Calculated density and mean nearest-neighbour distance across crystals that contain nitrogen

The table below collects the calculated density and mean nearest-neighbour distance of 13 crystals that contain nitrogen, obtained with PET-OMat-S in UPET. Mean atomic masses are taken from the formula rather than from the calculations.

```
crystal	structure	density (g/cm³)	mean atomic mass (u)	mean nearest-neighbour distance (Å)
AlW2N	P6_3/mmc	13.1	102	2.34
HfVRuN3	I4mm	9.9	62	2.05
Cr2W2P3N	P3m1	9.5	72	2.31
Zr7HfC5N3	Cm	7.5	57	2.31
TiMoN	Cmmm	7.1	53	2.02
NbV2N3	P-3m1	6.9	39	2.09
AlGa3In2N6	P31m	5.9	46	1.97
Y2Sc4AlN7	R3m	4.8	34	2.27
YAl2N3	Pmmm	4.7	31	2.15
B3AsN2	P3m1	4.5	23	1.64
Al4Ga3BN8	Pm	4.4	27	1.83
Sc3GaN4	P-43m	3.9	33	2.05
Li14P2N6O3	P-3	2.2	12	1.87
```

The density ranges from 2.2 g/cm³ for Li14P2N6O3 to 13.1 g/cm³ for AlW2N. Crystals with a higher density mostly have a higher mean atomic mass as well. For B3AsN2, the density of 4.5 g/cm³ exceeds the 3.9 g/cm³ of Sc3GaN4, yet its mean atomic mass is lower, 23 u against 33 u, contrary to the trend. A larger volume per atom explains why Sc3GaN4 is less dense than B3AsN2: its atoms take up 13.93 Å³, against 8.32 Å³, while their mean mass is the higher.